### Computed degree of spin polarisation near the Fermi level and density of states near the Fermi level of crystals that contain vanadium

The table gives degree of spin polarisation near the Fermi level and density of states near the Fermi level of 8 crystals that contain vanadium. These are calculated values, obtained with RPBE in SIESTA 5.4.2. Unlike the other columns, mean atomic mass is not a calculated value. It is set by the formula.

| crystal | structure | degree of spin polarisation (%) | DOS within 0.2 eV of the Fermi level (states/eV per atom) | mean atomic mass (u) |
|---|---|---|---|---|
| VO | rock salt | 72.7 | 1.02 | 33 |
| HfVCN | P4/mmm | 63.7 | 0.78 | 64 |
| HfVCo4Si4 | Cmmm | 20.4 | 0.64 | 58 |
| VO2 | P4_2/mnm | 99.9 | 0.53 | 28 |
| Hf2Ti2VN5 | I4mm | 18.5 | 0.53 | 57 |
| TiVO4 | Cmmm | 100.0 | 0.52 | 27 |
| VCrO4 | Cmmm | 99.9 | 0.37 | 28 |
| VMnO4 | Cmmm | 85.9 | 0.33 | 28 |

The degree of spin polarisation near the Fermi level ranges from 18.5 % for Hf2Ti2VN5 to 100.0 % for TiVO4. Crystals with a higher degree of spin polarisation near the Fermi level mostly have a lower mean atomic mass. The trend fails for HfVCN and Hf2Ti2VN5. Of the two, HfVCN has the higher degree of spin polarisation near the Fermi level, at 63.7 % against 18.5 %. Yet its mean atomic mass of 64 u is higher than the 57 u of Hf2Ti2VN5. Grouped by whether they contain oxygen: mean degree of spin polarisation near the Fermi level is 91.7 % for the 5 that do and 34.2 % for those that do not.